Results for crystals of three elements: elastic constant C44 and elastic constant C13

The following table presents the elastic constant C44 and elastic constant C13 of 11 crystals of three elements, as calculated with PET-OMat-S+D3(BJ) using UPET.

```json
[
  {"crystal": "ZrHfS4", "structure": "P3m1", "C44 (GPa)": 10.46, "C13 (GPa)": 9.87},
  {"crystal": "In4Se3S", "structure": "R3m", "C44 (GPa)": 6.53, "C13 (GPa)": 11.56},
  {"crystal": "ZnSnS3", "structure": "R-3", "C44 (GPa)": 5.90, "C13 (GPa)": 20.66},
  {"crystal": "Cu3SbS3", "structure": "R3c", "C44 (GPa)": 29.21, "C13 (GPa)": 42.15},
  {"crystal": "Hg4Te3Se", "structure": "P3m1", "C44 (GPa)": 10.50, "C13 (GPa)": 27.54},
  {"crystal": "Li2TiF6", "structure": "P4_2/mnm", "C44 (GPa)": 30.40, "C13 (GPa)": 30.19},
  {"crystal": "Al4As3P", "structure": "R3m", "C44 (GPa)": 35.78, "C13 (GPa)": 40.20},
  {"crystal": "Al5AsP4", "structure": "I-4", "C44 (GPa)": 59.23, "C13 (GPa)": 64.75},
  {"crystal": "ZnHg2S3", "structure": "I-4m2", "C44 (GPa)": 27.07, "C13 (GPa)": 54.56},
  {"crystal": "ZnCdO2", "structure": "P3m1", "C44 (GPa)": 18.78, "C13 (GPa)": 91.34},
  {"crystal": "ZnSiN2", "structure": "R3m", "C44 (GPa)": 76.86, "C13 (GPa)": 88.33}
]
```

The values of the elastic constant C44 span the interval between 5.90 GPa, found for ZnSnS3, and 76.86 GPa, found for ZnSiN2. As a rule, though with some deviations, the crystals whose elastic constant C44 is higher are also those whose elastic constant C13 is higher. One deviation concerns Al4As3P and ZnCdO2. The elastic constant C44 is higher for Al4As3P, at 35.78 GPa against 18.78 GPa, but the elastic constant C13 of Al4As3P, 40.20 GPa, is lower than that of ZnCdO2, 91.34 GPa. On average, the elastic constant C44 is 15.83 GPa for the 5 crystals that contain sulfur and 38.59 GPa for the others.